### Elastic constant C44, mean nearest-neighbour distance and elastic constant C13 of crystals that contain sodium

Elastic constant C44, mean nearest-neighbour distance and elastic constant C13 were calculated for 6 crystals that contain sodium with SevenNet-l3i5 in SevenNet 0.13.0 and are collected below.

```
crystal    structure  C44 (GPa)  mean nearest-neighbour distance (Å)  C13 (GPa)
Na2OsSe4       P-62m         11                                 2.64         21
Na2ZnPt       P4/mmm         12                                 2.52         25
NaAgO         P4/mmm         17                                 2.21         25
NaLaIrO4        I4mm         27                                 2.09         82
Na2MnZnO4      P-6m2         33                                 2.01         40
Na2LiAsO4      P-6m2         39                                 1.97         25
```

The order by elastic constant C44 and the order by mean nearest-neighbour distance are exact mirror images. Of all entries, Na2OsSe4 has the largest mean nearest-neighbour distance and Na2LiAsO4 the smallest (2.64 Å and 1.97 Å).